The net spin moments per atom of crystals of four elements

Calculations with revTPSS in VASP have given us the net spin moments per atom of 11 crystals of four elements, which are set out in the table below. The structures used here were relaxed beforehand with PBEsol. The mean atomic mass depends only on the formula, so it is not an outcome of the calculations.

| crystal | structure | mean atomic mass (u) | net moment per atom (μB) |
|---|---|---|---|
| Sr2ZrRuO6 | I4/m | 46.4 | 0.200 |
| HfRuPb2O6 | I4/m | 79.0 | 0.201 |
| Co3Pd2PtSi3 | Amm2 | 74.3 | 0.271 |
| Co3Pd2RuSi3 | Amm2 | 63.9 | 0.333 |
| Sc2MnFeSi2 | P-4m2 | 42.8 | 0.535 |
| FeCoNi2B2 | Fmm2 | 42.3 | 0.544 |
| Li2Cr3TeO8 | R-3m | 30.4 | 0.574 |
| MnNiPdGe | F-43m | 73.2 | 1.016 |
| SrEu2P2O8 | R-3m | 44.7 | 1.077 |
| MnFeCoNi | Pmmm | 57.1 | 1.165 |
| MnFe2Ni5Pt2 | P4mm | 85.0 | 1.266 |

No consistent trend links the mean atomic mass to the net spin moment per atom across these crystals. The mean net spin moment per atom of the 3 crystals that contain ruthenium is 0.245 μB. The crystals that remain have a mean net spin moment per atom of 0.806 μB.